**Calculated volume per atom, effective hole mass and minimum direct gap for crystals that contain bromine**

The table lists volume per atom, effective hole mass and minimum direct gap for 13 crystals that contain bromine. All values were calculated with r2SCAN+rVV10 in VASP 6.6.1.

| crystal | structure | volume per atom (Å³) | hole mass (mₑ) | minimum direct gap (eV) |
|---|---|---|---|---|
| SnPbBr4 | R-3m | 34.3 | 2.826 | 2.498 |
| BeBrCl | Pbam | 24.2 | 1.874 | 6.379 |
| Bi2BrClO2 | P4mm | 19.7 | 1.324 | 3.053 |
| BiBr3 | P-31m | 35.0 | 1.212 | 2.935 |
| BiSBr | Pnma | 27.4 | 1.090 | 2.331 |
| SrSnBr4 | P4/nmm | 31.2 | 1.050 | 3.180 |
| ScAgBr4 | P2/m | 28.4 | 1.048 | 1.661 |
| La2GeBr2 | R-3m | 33.5 | 0.881 | 0.671 |
| CdHgBr4 | P-4m2 | 32.7 | 0.769 | 2.083 |
| LiAlBr4 | P-4m2 | 24.7 | 0.757 | 1.151 |
| HgBr | I4/mmm | 30.2 | 0.707 | 2.816 |
| IrTe6Br3 | R-3c | 31.1 | 0.679 | 1.410 |
| SnAsBr | P3m1 | 28.5 | 0.262 | 1.110 |

Crystals with a larger minimum direct gap mostly have a larger effective hole mass as well. Compare SrSnBr4 with SnPbBr4. The minimum direct gap is 3.180 eV for SrSnBr4 and 2.498 eV for SnPbBr4, so it is larger for SrSnBr4. The effective hole mass is 1.050 mₑ for SrSnBr4 and 2.826 mₑ for SnPbBr4, which is smaller for SrSnBr4. The largest minimum direct gap in the table is that of BeBrCl, 6.379 eV. The smallest is that of La2GeBr2, 0.671 eV.